For 10 point defects in crystals that contain oxygen, the distance to the site's neighbours, density of states near the Fermi level and change in volume per atom were calculated with PBEsol, using CP2K 2026.2, and are listed below.

```
crystal    crystal structure                      defect  mean distance to neighbours (Å)  DOS within 0.4 eV of the Fermi level (states/eV per atom)  change in volume (%)
LiTiO2                  R-3m                      25% Bi                           2.3018                                                      0.480                14.937
IrRu3O8                 P2/m                     12.5% N                           1.9159                                                      0.597                 0.212
TiNbO4                  Pmma  Ru-doped, cell of 24 atoms                           2.0282                                                      0.256                -3.501
ReO3               ReO3 type                      25% Ta                           1.9379                                                      0.183                 2.741
SrRuO3                  Imma                    16.7% Cl                           2.3644                                                      0.564                12.249
ReMoO6                  P4mm                     16.7% F                           1.9359                                                      0.281                 2.380
Sr2TiNbO6             P4/mmm                    16.7% As                           2.3008                                                      0.088                17.811
RuO2                P4_2/mnm  Br-doped, cell of 24 atoms                           2.3045                                                      0.649                 5.550
ZrTiNO                   R3m                    14.3% Nb                           2.2519                                                      0.383                 0.669
KLaTa2O6               Fm-3m                     16.7% F                           2.1605                                                      0.332                 2.767
```

The distance to the site's neighbours is largest for SrRuO3 with 16.7% Cl, at 2.3644 Å, and smallest for IrRu3O8 with 12.5% N, at 1.9159 Å. Across the table, the change in volume per atom mostly increases with the distance to the site's neighbours. The tendency does not hold for Ru-doped TiNbO4 compared with ReMoO6 with 16.7% F. Although the distance to the site's neighbours of Ru-doped TiNbO4 is larger, at 2.0282 Å against 1.9359 Å, its change in volume per atom of -3.501 % is smaller than the 2.380 % of ReMoO6 with 16.7% F.